Scope: 8 crystals that contain oxygen. Quantities: maximum atomic spin moment and elastic constant C11. Method: PBEsol, run in the unnamed code.

| crystal | structure | max. spin moment of an atom (μB) | C11 (GPa) |
|---|---|---|---|
| Ba2NbFeO6 | P4/mmm | 3.088 | 309.5 |
| Sr3Zr2RuO9 | P-3m1 | 1.054 | 287.8 |
| Lu2Mn2O7 | Fd-3m | 2.449 | 375.4 |
| Sr2MnPbO6 | P-3m1 | 2.370 | 111.9 |
| TiVO4 | P-42_1m | 0.720 | 296.8 |
| Sr3NiO4 | Pm-3m | 1.518 | 189.1 |
| MnNiC2O6 | R-3 | 4.073 | 253.3 |
| MnCoC2O6 | R-3 | 4.068 | 222.2 |

Sorting by maximum atomic spin moment gives no clear ordering of the elastic constant C11. The maximum atomic spin moment is largest for MnNiC2O6, at 4.073 μB, and smallest for TiVO4, at 0.720 μB.

The calculations do not address whether these crystals can all be made. Some have not been made.